**Results for crystals that contain oxygen: minimum direct gaps**

For 10 crystals that contain oxygen I calculated the minimum direct gaps with r2SCAN, using the unnamed plane-wave code. The results are in the table. All structures had been relaxed with PBE first, and the calculations here were done on those. The mean atomic mass was not a result of the calculations but followed from the formula.

```
crystal     structure  minimum direct gap (eV)  mean atomic mass (u)
LaAgSO          I-4m2                      2.0                    74
Li7BiO6            R3                      2.5                    25
Mg3Zn2O5         Immm                      3.5                    28
NaCdAsO4         Pnma                      2.7                    39
TaAlO4          P-4m2                      3.4                    45
Ti4SN4O            Cm                      2.3                    30
NbCuO3           R-3c                      0.4                    41
HfTiO4         Pmn2_1                      2.5                    48
Zn4SiGeO8         I-4                      2.9                    35
Lu4NbInO10         Cc                      3.4                    67
```

In terms of minimum direct gap, Mg3Zn2O5 was at the top with 3.5 eV and NbCuO3 at the bottom with 0.4 eV. I could not see any clear link between the mean atomic mass and the minimum direct gap in these results.